Calculations with PET-OMat-S in UPET 0.3.1 give the density and volume per atom of 9 crystals that contain rhodium. The table collects the results. Unlike the other columns, the mean atomic mass requires no calculation. The formula determines it.

| crystal | structure | density (g/cm³) | mean atomic mass (u) | volume per atom (Å³) |
|---|---|---|---|---|
| RhW | CsCl type | 15.5 | 143.4 | 15.4 |
| TiRh4W | F-43m | 11.7 | 107.2 | 15.2 |
| PdRh | WC type | 11.8 | 104.7 | 14.7 |
| AlRhRuMo | P4mm | 9.6 | 81.7 | 14.2 |
| Al6CoRhRu4 | P4mm | 7.6 | 60.7 | 13.2 |
| Co3Rh3W2 | Amm2 | 13.5 | 106.7 | 13.1 |
| AlNiCuRh | Pmm2 | 8.3 | 63.0 | 12.6 |
| Fe2CoRh | P4/mmm | 9.0 | 68.4 | 12.6 |
| Co3Rh | Cmmm | 9.8 | 69.9 | 11.9 |

On the whole, the volume per atom is larger where the mean atomic mass is higher. This is a tendency, not a law. Co3Rh is an exception. Its mean atomic mass is higher than that of Al6CoRhRu4 (69.9 u against 60.7 u). Yet its volume per atom, 11.9 Å³, is smaller than that of Al6CoRhRu4, 13.2 Å³.

A caution is in order. Calculations like these do not establish that each crystal can be made, and some exist only on paper.